### Comparing change in volume per atom and distance to the site's neighbours across point defects in crystals that contain nitrogen

The table below gives the change in volume per atom and distance to the site's neighbours for 8 point defects in crystals that contain nitrogen. All numbers come from PET-OMat-S calculations run in UPET 0.3.1.

| crystal | crystal structure | defect | change in volume (%) | mean distance to neighbours (Å) |
|---|---|---|---|---|
| Al2InN3 | Cmc2_1 | Sn-doped, cell of 24 atoms | 0.05 | 2.111 |
| Ge3Sn3N8 | C2 | 8.33% Al | -0.03 | 1.882 |
| AlN | wurtzite | Ge-doped, −0.5% biaxial strain in the (0001) plane, cell of 36 atoms | 0.61 | 1.893 |
| YSc2InN4 | I-4m2 | S-doped, cell of 32 atoms | 3.35 | 2.514 |
| Ti5C2N3 | I4/mmm | 10% Hf | 2.63 | 2.185 |
| Y2C3N6 | C2/m | 16.7% As | 27.95 | 1.804 |
| Zn3Si2GeN6 | P31m | Al-doped, cell of 36 atoms | 0.28 | 1.933 |
| Si3N4 | I-43d | 6.25% C | 1.16 | 1.822 |

In this table, the distance to the site's neighbours and the change in volume per atom are not clearly related. In distance to the site's neighbours, Y2C3N6 with 16.7% As and Si3N4 with 6.25% C are very close, at 1.804 Å and 1.822 Å. In change in volume per atom, they are far apart, at 27.95 % and 1.16 %.